**Survey of density of states near the Fermi level and work function across films with (001) faces**

This section reports calculated density of states near the Fermi level and work function for 8 films with (001) faces. All values come from PBE calculations carried out in VASP.

| crystal | crystal structure | film | DOS within 0.2 eV of the Fermi level (states/eV per atom) | work function (eV) |
|---|---|---|---|---|
| BaSi(001) | Cmcm | 6.2 Å | 1.13 | 2.7 |
| Ti2N(001) | I4_1/amd | 11.1 Å | 0.62 | 3.5 |
| HfTaNbGe6(001) | – | 14 Å, Hf at the surface | 0.52 | 3.8 |
| HfTa2C3(001) | Immm | 4.8 Å | 0.67 | 4.3 |
| Fe2CoNi(001) | Cmcm | 8.2 Å | 0.94 | 4.7 |
| PtSi(001) | Pnma | 14.9 Å | 0.36 | 4.7 |
| FeB(001) | Pnma | 4.0 Å | 0.38 | 4.7 |
| RhRu3(001) | Cmcm | 4.3 Å | 1.51 | 5.0 |

The work function and the density of states near the Fermi level do not appear to be related in any consistent way here.